Films with (001) faces: minimum direct gap, ionisation energy and electron affinity

Below are 8 films with (001) faces. For each, minimum direct gap, ionisation energy and electron affinity were calculated with LDA, using CP2K. These calculations start from structures relaxed with another method, PBE.

```json
[
  {"crystal": "AgCl(001)", "crystal structure": "rock salt", "film": "8.4 Å", "minimum direct gap (eV)": 2.17, "ionisation energy (eV)": 5.94, "electron affinity (eV)": 5.145},
  {"crystal": "TiO2(001)", "crystal structure": "Pnma", "film": "9.1 Å", "minimum direct gap (eV)": 2.53, "ionisation energy (eV)": 6.80, "electron affinity (eV)": 4.490},
  {"crystal": "ZrTiO4(001)", "crystal structure": "P2/c", "film": "10.3 Å", "minimum direct gap (eV)": 2.19, "ionisation energy (eV)": 6.49, "electron affinity (eV)": 4.298},
  {"crystal": "Si(001)", "crystal structure": "Ia-3", "film": "10.0 Å, H-capped", "minimum direct gap (eV)": 0.40, "ionisation energy (eV)": 4.22, "electron affinity (eV)": 3.829},
  {"crystal": "Ge(001)", "crystal structure": "P4_32_12", "film": "8.9 Å, H-capped", "minimum direct gap (eV)": 1.34, "ionisation energy (eV)": 4.77, "electron affinity (eV)": 3.467},
  {"crystal": "ZrO2(001)", "crystal structure": "I4_1/amd", "film": "13.5 Å", "minimum direct gap (eV)": 3.06, "ionisation energy (eV)": 6.26, "electron affinity (eV)": 3.354},
  {"crystal": "Na2SO4(001)", "crystal structure": "Fddd", "film": "12.5 Å", "minimum direct gap (eV)": 4.43, "ionisation energy (eV)": 7.14, "electron affinity (eV)": 2.720},
  {"crystal": "La2SO6(001)", "crystal structure": "C2/c", "film": "4.0 Å", "minimum direct gap (eV)": 4.26, "ionisation energy (eV)": 5.63, "electron affinity (eV)": 1.370}
]
```

Where the minimum direct gap is larger, the ionisation energy is mostly higher too. Compare La2SO6(001) and ZrTiO4(001). For La2SO6(001), the minimum direct gap is 4.26 eV, for ZrTiO4(001) it is 2.19 eV. So the minimum direct gap of La2SO6(001) is larger. But the ionisation energy of La2SO6(001), 5.63 eV, is lower than that of ZrTiO4(001), 6.49 eV. Of the crystals in the table, 5 contain oxygen. Mean minimum direct gap of this group: 3.29 eV. Mean minimum direct gap of the others: 1.30 eV.